The table below lists the longitudinal speed of sound, minimum optical phonon frequency and estimated Vickers hardness of 9 crystals that contain phosphorus, calculated with PBE in VASP 6.6.1.

| crystal | structure | longitudinal speed of sound (km/s) | min. optical phonon at Γ (cm⁻¹) | estimated Vickers hardness (GPa) |
|---|---|---|---|---|
| GaIn3Sb3P | Pmm2 | 3.71 | 35 | 3.3 |
| In5AsP4 | R3m | 4.51 | 35 | 4.5 |
| Ga3As2P | I-4m2 | 5.12 | 72 | 6.6 |
| Al2SbP | P3m1 | 5.61 | 69 | 5.2 |
| Al4SbAs2P | R3m | 5.72 | 49 | 5.7 |
| Al2InAsP2 | Cm | 5.81 | 79 | 5.9 |
| Al4SbAsP2 | R3m | 6.10 | 51 | 5.9 |
| Al2Ga3InP3N3 | P31m | 6.37 | 87 | 8.2 |
| Ga2PN | P-4m2 | 6.37 | 127 | 9.8 |

The highest estimated Vickers hardness in the table belongs to Ga2PN (9.8 GPa), the lowest to GaIn3Sb3P (3.3 GPa). There is a general tendency for the minimum optical phonon frequency to be higher in crystals with a higher estimated Vickers hardness. Not every pair follows the trend, however. Ga3As2P has a higher estimated Vickers hardness than Al2InAsP2, with 6.6 GPa compared with 5.9 GPa, but its minimum optical phonon frequency of 72 cm⁻¹ is lower than the 79 cm⁻¹ of Al2InAsP2. Among the crystals in the table, 4 contain antimony. Their mean estimated Vickers hardness is 5.0 GPa, while that of the rest is 7.0 GPa.